Below are calculated values of the net spin moment per atom and density of states near the Fermi level for 13 crystals of space group Amm2, obtained with PBEsol in GPAW.

| crystal | net moment per atom (μB) | DOS within 0.2 eV of the Fermi level (states/eV per atom) |
|---|---|---|
| Mn2Fe5Ni | 1.6 | 1.593 |
| Fe2Co2NiPt | 1.6 | 0.887 |
| Co3Ni2Rh | 1.2 | 0.902 |
| GaFe4Os2Sn | 1.2 | 0.951 |
| Cr3Fe3Ge2 | 0.8 | 0.918 |
| CrW2CO2 | 0.5 | 0.563 |
| FePdB2 | 0.3 | 0.403 |
| Co3Pd2PtSi3 | 0.2 | 0.882 |
| Co3Ir3W2 | 0.2 | 0.692 |
| TiNbAl3Co | 0.1 | 0.753 |
| Ti3Mn3InP | 0.1 | 0.713 |
| CrW2As2C | 0.1 | 0.478 |
| TiAlBi2O6 | 0.1 | 0.365 |

The density of states near the Fermi level tends to follow the net spin moment per atom, being higher for most crystals whose net spin moment per atom is larger. FePdB2 and TiNbAl3Co run against this tendency. Although the net spin moment per atom of FePdB2 is larger, 0.3 μB as against 0.1 μB, its density of states near the Fermi level (0.403 states/eV per atom) is lower than that of TiNbAl3Co (0.753 states/eV per atom). The highest density of states near the Fermi level in the table belongs to Mn2Fe5Ni, at 1.593 states/eV per atom, while TiAlBi2O6 has the lowest, at 0.365 states/eV per atom.